# Results for crystals that contain chromium: net spin moments per atom

Listed are 10 crystals that contain chromium with their net spin moments per atom, as calculated by PBE+U in GPAW. Structures relaxed previously with PBE were used for these calculations. The mean atomic mass follows directly from the formula of each crystal and is not a calculated result.

| crystal | structure | mean atomic mass (u) | net moment per atom (μB) |
|---|---|---|---|
| CrAl3O6 | R3 | 23 | 0.30 |
| NaCrF3 | Cmcm | 26 | 0.80 |
| CrNiO3 | R3 | 32 | 0.17 |
| Ca2TiCrO6 | P4/mmm | 28 | 0.22 |
| CrFe3O6 | R3 | 32 | 0.80 |
| CrFeCoO4 | Imma | 33 | 1.57 |
| Na2CrInO4 | C2/m | 35 | 0.38 |
| CrFeO3 | R32 | 31 | 0.00 |
| TiCrPb2O6 | P4/mmm | 61 | 0.21 |
| VCrO4 | Cmcm | 28 | 0.50 |

The largest net spin moment per atom in the table is found for CrFeCoO4 (1.57 μB), the smallest for CrFeO3 (0.00 μB). A clear connection between the net spin moment per atom and the mean atomic mass is not apparent in these data. Among the 3 crystals that contain iron, the net spin moment per atom averages 0.79 μB, against 0.37 μB among the others.